Calculated densities of states near the Fermi level: crystals of three elements

For 15 crystals of three elements, we calculated the densities of states near the Fermi level with revPBE, using SIESTA. The results are collected in the table. Note the two steps: the structures were relaxed with PBEsol, and the properties were calculated afterwards with a different method. Keep in mind that the mean atomic mass is given by the formula. It is not an output of the calculations.

```json
[
  {"crystal": "PdPt5Ge3", "structure": "Amm2", "mean atomic mass (u)": 144.41, "DOS within 0.2 eV of the Fermi level (states/eV per atom)": 0.214},
  {"crystal": "SrPd2As2", "structure": "I4/mmm", "mean atomic mass (u)": 90.06, "DOS within 0.2 eV of the Fermi level (states/eV per atom)": 0.373},
  {"crystal": "GaInPt", "structure": "half-Heusler", "mean atomic mass (u)": 126.54, "DOS within 0.2 eV of the Fermi level (states/eV per atom)": 0.376},
  {"crystal": "NbWC", "structure": "Pmn2_1", "mean atomic mass (u)": 96.25, "DOS within 0.2 eV of the Fermi level (states/eV per atom)": 0.438},
  {"crystal": "HfTiN", "structure": "Cmmm", "mean atomic mass (u)": 80.12, "DOS within 0.2 eV of the Fermi level (states/eV per atom)": 0.444},
  {"crystal": "AgInTe2", "structure": "R3m", "mean atomic mass (u)": 119.47, "DOS within 0.2 eV of the Fermi level (states/eV per atom)": 0.448},
  {"crystal": "TaWMo", "structure": "Fmm2", "mean atomic mass (u)": 153.58, "DOS within 0.2 eV of the Fermi level (states/eV per atom)": 0.475},
  {"crystal": "Nb2WMo2", "structure": "C2/m", "mean atomic mass (u)": 112.31, "DOS within 0.2 eV of the Fermi level (states/eV per atom)": 0.533},
  {"crystal": "Fe2PdPt", "structure": "Pmmm", "mean atomic mass (u)": 103.30, "DOS within 0.2 eV of the Fermi level (states/eV per atom)": 0.628},
  {"crystal": "VW2N3", "structure": "Immm", "mean atomic mass (u)": 76.77, "DOS within 0.2 eV of the Fermi level (states/eV per atom)": 0.630},
  {"crystal": "CoCu2Pt3", "structure": "P3m1", "mean atomic mass (u)": 128.54, "DOS within 0.2 eV of the Fermi level (states/eV per atom)": 0.715},
  {"crystal": "CoAgAu2", "structure": "C2/m", "mean atomic mass (u)": 140.19, "DOS within 0.2 eV of the Fermi level (states/eV per atom)": 0.926},
  {"crystal": "HfTa2O6", "structure": "I4/mmm", "mean atomic mass (u)": 70.71, "DOS within 0.2 eV of the Fermi level (states/eV per atom)": 0.978},
  {"crystal": "Mn2Fe5Co", "structure": "Amm2", "mean atomic mass (u)": 56.00, "DOS within 0.2 eV of the Fermi level (states/eV per atom)": 1.036},
  {"crystal": "CoNiPt2", "structure": "Pmmm", "mean atomic mass (u)": 126.95, "DOS within 0.2 eV of the Fermi level (states/eV per atom)": 1.113}
]
```

The density of states near the Fermi level ranges from 0.214 states/eV per atom for PdPt5Ge3 to 1.113 states/eV per atom for CoNiPt2. In this table, the mean atomic mass and the density of states near the Fermi level show no clear relation. Compare CoCu2Pt3 and CoNiPt2. Their mean atomic mass is almost equal, at 128.54 u and 126.95 u, while the density of states near the Fermi level is 0.715 states/eV per atom for CoCu2Pt3 and 1.113 states/eV per atom for CoNiPt2.